The table below lists the band gap, mean nearest-neighbour distance and formation energy of 11 crystals of 5 elements, calculated with r2SCAN in VASP. The mean atomic mass listed in the table follows from the formula of each crystal and does not depend on the calculations.

```
crystal          structure  mean atomic mass (u)  band gap (eV)  mean nearest-neighbour distance (Å)  formation energy (eV/atom)
BaAg2GeSe3S             Cm                    87           0.53                                 2.51                      -0.865
ZrHfCo2Ni2Si4         C2/m                    62           0.00                                 2.36                      -0.754
Rb2KAsCl5F            I4mm                    48           3.77                                 2.60                      -1.825
AlGa3In2Sb5As           Cm                    96           0.00                                 2.63                      -0.236
LuYSiGeO7               P1                    43           4.97                                 1.78                      -3.194
ZrHfSiGeO8             I-4                    42           4.87                                 1.78                      -3.147
CdCuAgSiTe4            I-4                   103           0.62                                 2.62                      -0.228
NaLaZrHfO6             I-4                    53           4.37                                 2.16                      -3.552
KSrCO3F              P-6m2                    29           4.71                                 1.83                      -2.624
Ag2HgGeTe3Se          Ama2                   119           0.00                                 2.61                      -0.146
Zn4Be2Cd3Hg3S12         Cm                    67           1.18                                 2.33                      -0.705
```

A similar mean nearest-neighbour distance does not guarantee a similar mean atomic mass. For Rb2KAsCl5F and Ag2HgGeTe3Se the mean nearest-neighbour distance is 2.60 Å and 2.61 Å, but the mean atomic mass is 48 u and 119 u. On the whole, crystals with a larger mean nearest-neighbour distance also tend to have a higher mean atomic mass, although the trend is not without exceptions. Looking closely, Rb2KAsCl5F and Zn4Be2Cd3Hg3S12 do not fit the pattern. The mean nearest-neighbour distance is 2.60 Å for Rb2KAsCl5F and 2.33 Å for Zn4Be2Cd3Hg3S12, while the mean atomic mass is 48 u for Rb2KAsCl5F and 67 u for Zn4Be2Cd3Hg3S12, so the mean atomic mass of Rb2KAsCl5F is lower.